# Crystals that contain phosphorus: band gap and mean nearest-neighbour distance

This table gives calculated band gap and mean nearest-neighbour distance for 12 crystals that contain phosphorus. The method is LAK, and the calculations were done in VASP.

| crystal | structure | band gap (eV) | mean nearest-neighbour distance (Å) |
|---|---|---|---|
| BiPO4 | Cmcm | 4.413 | 1.68 |
| BiPS4 | Cmcm | 1.699 | 2.13 |
| ZnSiP2 | P-4m2 | 1.268 | 2.31 |
| AlP | R-3m | 1.324 | 2.31 |
| Ru4AsP | P4mm | 0.000 | 2.31 |
| AlGa5P6 | P3m1 | 2.303 | 2.38 |
| GaInP2 | P3m1 | 1.282 | 2.45 |
| TaNb2P3 | I4/mmm | 0.000 | 2.50 |
| AlP | rock salt | 0.000 | 2.52 |
| TaNbP2 | Pc | 0.000 | 2.55 |
| Al2AsP | P-3m1 | 0.000 | 2.57 |
| K4CdP2 | R-3m | 1.206 | 2.92 |

There is a broad trend in the table. A larger mean nearest-neighbour distance tends to go with a smaller band gap, though not in every case. Not every crystal fits. GaInP2 has the larger mean nearest-neighbour distance (2.45 Å, against 2.31 Å for Ru4AsP) but the larger band gap (1.282 eV, against 0.000 eV). The tendency also fails for K4CdP2 and TaNb2P3. With 2.92 Å against 2.50 Å, K4CdP2 has the larger mean nearest-neighbour distance, but its band gap is larger: 1.206 eV compared with 0.000 eV for TaNb2P3.